We computed change in volume per atom, distance to the site's neighbours, gap between filled and empty levels and maximum atomic spin moment with r2SCAN+D3(BJ)-ATM in the unnamed code for 7 point defects in crystals that contain oxygen, and the table gives the results.

```
crystal  crystal structure                                                            defect  change in volume (%)  mean distance to neighbours (Å)  gap between filled and empty levels (eV)  max. spin moment of an atom (μB)
BeO               P4_2/mnm                                        Sb-doped, cell of 64 atoms                 4.592                           2.1808                                     1.379                             0.155
TiO2              I4_1/amd                                         Y-doped, cell of 54 atoms                 2.551                           2.1697                                     0.134                             0.189
Na3VO4               I-42m                                        Zr-doped, cell of 32 atoms                 3.528                           1.9618                                     0.000                             0.195
KClO3               P2_1/m                                        Te-doped, cell of 40 atoms                 2.424                           1.8305                                     1.035                             0.228
ZrO2              P4_2/nmc                                        Au-doped, cell of 48 atoms                 1.694                           2.0008                                     0.850                             0.355
ThO2                I4/mmm  N-doped, −2% biaxial strain in the (001) plane, cell of 24 atoms                 0.462                           2.4076                                     0.000                             0.619
HfO2              P4_2/nmc                                         W-doped, cell of 48 atoms                -0.700                           2.0201                                     2.006                             1.119
```

There is a clear tendency in the table for a larger maximum atomic spin moment to come with a smaller change in volume per atom. The tendency does not hold for Zr-doped Na3VO4 and Y-doped TiO2. The maximum atomic spin moment is 0.195 μB for Zr-doped Na3VO4 and 0.189 μB for Y-doped TiO2, while the change in volume per atom is 3.528 % and 2.551 % respectively, so the change in volume per atom of Zr-doped Na3VO4 is larger. Of all entries, W-doped HfO2 has the largest maximum atomic spin moment, at 1.119 μB, and Sb-doped BeO the smallest, at 0.155 μB.